The following table contains calculated density and volume per atom for 18 crystals that contain lutetium. The calculations were done with PET-OMat-S in UPET 0.3.1. I derived the mean atomic mass from the chemical formula, not from the calculations.

```
crystal              mean atomic mass (u)  density (g/cm³)  volume per atom (Å³)
LuHg (CsCl type)                    187.8             12.9                  24.2
LuAg2 (I4/mmm)                      130.2             10.6                  20.5
LuNi2Si2 (I4/mmm)                    69.7              8.0                  14.5
LuFe2 (cubic Laves)                  95.6             10.5                  15.1
Lu2InPd2 (P4/mbm)                   135.5             10.6                  21.2
LuYN2 (P4/mmm)                       73.0              8.6                  14.1
LuCo6Ge6 (P6/mmm)                    74.2              9.2                  13.4
LuScFe4O8 (C2/m)                     40.8              5.5                  12.4
LaLuTa2S8 (Cm)                       77.7              5.4                  23.9
Lu3ScOs8 (P3m1)                     174.3             16.6                  17.4
LuPtSn2 (P4/mmm)                    151.9             11.7                  21.6
LuPO4 (I4_1/amd)                     45.0              6.4                  11.6
La3LuO6 (P3m1)                       68.8              7.3                  15.6
LaLuAl2O6 (R32)                      46.4              7.2                  10.7
SmLuTe2 (R-3m)                      145.1              8.2                  29.2
Lu6CdAu (Pm-3)                      169.9             10.8                  26.1
LuScO3 (R3m)                         53.6              6.7                  13.2
LuPtSn (P-62m)                      162.9             12.8                  21.2
```

- In this set, the volume per atom is largest for SmLuTe2 and smallest for LaLuAl2O6.
- Crystals with a higher mean atomic mass tend to have a larger volume per atom as well, although the trend is not without exceptions.
- For Lu3ScOs8 and LaLuTa2S8, the trend is reversed: Lu3ScOs8 has the higher mean atomic mass of the two (174.3 u and 77.7 u), but the volume per atom of Lu3ScOs8 (17.4 Å³) is smaller than that of LaLuTa2S8 (23.9 Å³).
- Another exception concerns LuCo6Ge6 and La3LuO6. Although the mean atomic mass of LuCo6Ge6 is higher (74.2 u compared with 68.8 u), its volume per atom (13.4 Å³) is smaller than that of La3LuO6 (15.6 Å³).
- I find a mean volume per atom of 12.7 Å³ for the 5 crystals that contain oxygen, and 20.2 Å³ for the rest.